# Crystals that contain ruthenium: transverse speed of sound, elastic constant C11 and volume per atom

Calculations with PET-OMat-S, run in UPET, supply the transverse speed of sound, elastic constant C11 and volume per atom of the 13 crystals that contain ruthenium in the table.

| crystal | transverse speed of sound (km/s) | C11 (GPa) | volume per atom (Å³) |
|---|---|---|---|
| IrRu3Ge4 (R3) | 2.2 | 250.44 | 14.81 |
| Ru4Ge3Sn (R3) | 2.5 | 252.52 | 15.39 |
| LaFeRu2O6 (R3) | 2.5 | 263.18 | 11.87 |
| AlRu2BiO6 (R3) | 2.4 | 269.99 | 11.62 |
| Ru3WGe4 (R3) | 2.5 | 283.97 | 15.01 |
| ScAl2RuO6 (R3) | 4.1 | 335.36 | 10.04 |
| NbRu3Si2 (P4/mmm) | 3.1 | 385.98 | 13.72 |
| CoNiRu (P3m1) | 3.3 | 390.76 | 12.03 |
| CoCuRu2 (P-6m2) | 3.2 | 391.15 | 12.71 |
| Ru2SiGe (P4/mmm) | 3.2 | 439.73 | 13.31 |
| ScRu3C (Pm-3m) | 4.1 | 466.22 | 13.56 |
| PdRu4 (P-3m1) | 3.3 | 472.23 | 14.06 |
| HfRu2N3 (P-3m1) | 3.6 | 542.97 | 10.30 |

A higher transverse speed of sound usually goes with a higher elastic constant C11, although the trend is not strict. One exception involves ScAl2RuO6 and Ru2SiGe. Although ScAl2RuO6 has the higher transverse speed of sound, with 4.1 km/s against 3.2 km/s, its elastic constant C11 of 335.36 GPa is lower than that of Ru2SiGe, 439.73 GPa.